Minimum direct gap and mean nearest-neighbour distance of films with (100) faces, computed values

All minimum direct gap and mean nearest-neighbour distance values for the 12 films with (100) faces below were calculated in Quantum ESPRESSO 7.5 at the PBE level.

| crystal | crystal structure | film | minimum direct gap (eV) | mean nearest-neighbour distance (Å) |
|---|---|---|---|---|
| Si5Ge2C(100) | I-4 | 13.2 Å | 0.47 | 2.13 |
| SnO2(100) | rutile | 7.3 Å | 1.62 | 2.05 |
| GeSnO4(100) | Pmn2_1 | 7.7 Å | 0.40 | 1.91 |
| HfTiO4(100) | P-42_1m | 7.1 Å | 2.60 | 1.92 |
| AlGaO3(100) | C2/m | 5.2 Å | 2.39 | 1.85 |
| Li4AgCl5(100) | I4/mmm | 5.6 Å | 1.38 | 2.53 |
| LaVO4(100) | I4_1/amd | 7.5 Å | 3.33 | 1.84 |
| AlIn2Cu3O6(100) | C2/m | 14.3 Å | 0.17 | 1.89 |
| LiP5(100) | Pna2_1 | 10.5 Å | 0.73 | 2.27 |
| Cs2S3(100) | Cmc2_1 | 15.7 Å | 1.42 | 2.63 |
| Cd3Te2S(100) | I-4m2 | 6.8 Å | 1.18 | 2.68 |
| CuBiSCl2(100) | Cmcm | 4.0 Å | 1.59 | 2.47 |

Within this set, knowing the minimum direct gap of a crystal says little about its mean nearest-neighbour distance.